The values in the table were obtained from PET-OMat-S calculations in UPET and cover the Poisson's ratio, elastic constant C33 and elastic constant C13 of 9 crystals of space group P-62m.

| crystal | Poisson's ratio | C33 (GPa) | C13 (GPa) |
|---|---|---|---|
| YZnSi | 0.310 | 123.47 | 58 |
| TiCrB | 0.253 | 303.89 | 135 |
| Ta6Si2B | 0.261 | 312.63 | 135 |
| VPdSi | 0.307 | 176.41 | 132 |
| VPtSi | 0.296 | 225.05 | 132 |
| VNiSi | 0.278 | 227.32 | 145 |
| Ta5NbN6 | 0.263 | 637.20 | 173 |
| TaMnSi | 0.237 | 251.31 | 141 |
| Zr3Co3SiGe2 | 0.291 | 251.68 | 125 |

Of the crystals in the table, YZnSi had the highest Poisson's ratio, at 0.310, and TaMnSi the lowest Poisson's ratio, at 0.237. The elastic constant C33 and the Poisson's ratio mostly ran in opposite directions: crystals with a higher elastic constant C33 generally showed a lower Poisson's ratio. The tendency did not hold for Ta5NbN6 and TaMnSi. Although the elastic constant C33 of Ta5NbN6 was higher (637.20 GPa, compared with 251.31 GPa), its Poisson's ratio came out higher (0.263, compared with 0.237). We compared the 3 crystals that contain tantalum with the rest: their mean Poisson's ratio was 0.254, compared with 0.289 for the others.